# Crystals that contain nitrogen: electron mean free path at 300 K, volume per atom and phonon-limited resistivity at 300 K

Listed below are 11 crystals that contain nitrogen with their electron mean free path at 300 K, volume per atom and phonon-limited resistivity at 300 K, all calculated in the unnamed plane-wave code with r2SCAN.

\begin{tabular}{lrrr}
\hline
crystal & electron mean free path at 300 K (nm) & volume per atom (Å³) & resistivity from phonons at 300 K (μΩ cm) \\
\hline
Zr4BN3 (Pm-3m) & 6.17 & 12.616 & 23.4 \\
ZrVN (P4/nmm) & 10.23 & 12.750 & 13.6 \\
Ta2WCN2 (Pm) & 22.43 & 11.299 & 15.0 \\
Ta2V2CN (P3m1) & 6.02 & 12.181 & 24.1 \\
Ti4CN2 (I-4m2) & 2.66 & 11.001 & 47.1 \\
Hf2InN (P6\_3/mmc) & 7.60 & 16.735 & 23.9 \\
Y3HfN4 (Cmmm) & 12.87 & 13.690 & 15.4 \\
TaMo2N3 (P-62m) & 3.22 & 10.322 & 28.4 \\
TiTaCN (R3m) & 4.79 & 10.400 & 17.8 \\
Ti2SiN (R3m) & 12.32 & 12.238 & 11.8 \\
TaW2CN2 (Amm2) & 4.30 & 10.483 & 35.6 \\
\hline
\end{tabular}

Crystals with a longer electron mean free path at 300 K tend to have a larger volume per atom, though not in every case. Compared with Hf2InN, Ta2WCN2 has the longer electron mean free path at 300 K (22.43 nm against 7.60 nm) and still the smaller volume per atom (11.299 Å³ against 16.735 Å³). A mean volume per atom of 10.937 Å³ holds for the 5 crystals that contain tantalum, and one of 13.172 Å³ for the others. Hf2InN has the largest volume per atom in the table (16.735 Å³). The smallest belongs to TaMo2N3 (10.322 Å³).